Computed maximum atomic spin moment and band gap of crystals of three elements

For 15 crystals of three elements, we calculated the maximum atomic spin moment and band gap with HSE06, using VASP 6.6.1. The results are given below. Structural relaxation had been carried out with r2SCAN before the present calculations. The mean atomic mass follows from the formula alone and does not depend on the calculations.

```
crystal  structure  max. spin moment of an atom (μB)  band gap (eV)  mean atomic mass (u)
Cu6SiO8      F-43m                               0.7           1.95                    36
Ta2CuO6       Cmmm                               0.8           2.91                    58
Ta2CuO6    P-42_1m                               0.8           3.19                    58
InMoO4        Cmmm                               0.9           1.96                    46
CaRuO3        Pnma                               1.5           0.00                    38
VCrO4         Cmcm                               2.9           3.16                    28
VCrF6          R-3                               2.9           3.66                    27
BaMnO3         R3m                               2.9           3.33                    48
CaMnO3        Pnma                               2.9           1.72                    29
RbCr5S8       C2/m                               3.1           1.69                    43
Na4FeO3         Cc                               3.6           1.90                    24
LaFeO3         R3m                               4.1           3.55                    49
MnPd2Sn    Heusler                               4.4           0.00                    97
KMnBi       P4/nmm                               4.4           1.18                   101
ZrMnO3         R3c                               4.5           4.58                    39
```

The maximum atomic spin moment and the mean atomic mass show no clear relation in this set. ZrMnO3 has the largest maximum atomic spin moment in the table, and Cu6SiO8 has the smallest maximum atomic spin moment.